## Computed mean nearest-neighbour distance and surface energy of films that contain selenium

Below are the mean nearest-neighbour distance and surface energy of 10 films that contain selenium. All values were calculated at the PET-MAD-S 1.6 level with UPET.

| crystal | crystal structure | film | mean nearest-neighbour distance (Å) | surface energy (J/m²) |
|---|---|---|---|---|
| GaCuSeS(11-20) | P3m1 | 7.7 Å | 2.3130 | 0.189 |
| CdSe(10-10) | wurtzite | 11.4 Å | 2.6010 | 0.321 |
| CaSe(001) | rock salt | 14.7 Å | 2.9426 | 0.438 |
| Cu2GeSe3(010) | Imm2 | 17.8 Å | 2.3601 | 0.303 |
| MgSe(110) | rock salt | 9.7 Å | 2.6473 | 0.903 |
| Pb4Te2SeS(010) | C2/m | 4.4 Å | 2.8384 | 0.206 |
| Zn2SeS(010) | Pmc2_1 | 20.5 Å | 2.3561 | 0.416 |
| Cd3Hg3TeSe2S3(10-10) | P31m | 12.8 Å | 2.5556 | 0.243 |
| Cd4PbSe5(100) | Imm2 | 4.4 Å | 2.6029 | 0.265 |
| MgZnSeS(11-20) | P3m1 | 6.1 Å | 2.3411 | 0.541 |

Comparing the surface energy with the mean nearest-neighbour distance across the table, no consistent relation emerges. The highest surface energy in the table belongs to MgSe(110) (0.903 J/m²), and the lowest to GaCuSeS(11-20) (0.189 J/m²).